For 16 crystals of three elements, the effective electron mass and minimum direct gap were calculated with GLLB-SC using GPAW 26.7.0. The results are tabulated below. All structures were taken from prior relaxations with PBEsol. Mean atomic masses were taken from the chemical formulas, not from the calculations.

| crystal | structure | mean atomic mass (u) | electron mass (mₑ) | minimum direct gap (eV) |
|---|---|---|---|---|
| HfSnS4 | Imma | 70.91 | 0.32 | 1.3 |
| GeSn5N8 | Pm | 55.59 | 0.15 | 1.4 |
| Ga2InN3 | Cm | 49.38 | 0.13 | 1.6 |
| NaBiS2 | I4_1/amd | 74.02 | 0.18 | 1.7 |
| Zn3CdSe4 | P-43m | 78.05 | 0.11 | 2.0 |
| Na2PdC2 | P-3m1 | 35.28 | 0.31 | 2.3 |
| Sr3ReH7 | P6_3/mmc | 41.47 | 0.95 | 2.6 |
| CdPbSe2 | P3m1 | 119.39 | 0.39 | 2.6 |
| Ba2PCl | R-3m | 85.27 | 0.51 | 2.8 |
| Si3SnSe8 | P-4 | 69.56 | 0.48 | 2.8 |
| BaPbS2 | R-3m | 102.16 | 0.34 | 3.3 |
| ScAlN2 | R-3m | 24.99 | 0.42 | 4.0 |
| Al2GaN3 | P-3m1 | 27.62 | 0.41 | 5.8 |
| Li5SbO5 | C2/m | 21.50 | 0.63 | 6.0 |
| Li8SnO6 | R-3 | 18.01 | 0.70 | 7.2 |
| CaCO3 | Pnma | 20.02 | 1.39 | 7.4 |

The minimum direct gap mostly rose with the effective electron mass across the table. Against this, Sr3ReH7 had a larger effective electron mass than Al2GaN3 (0.95 mₑ and 0.41 mₑ), while its minimum direct gap was smaller (2.6 eV and 5.8 eV).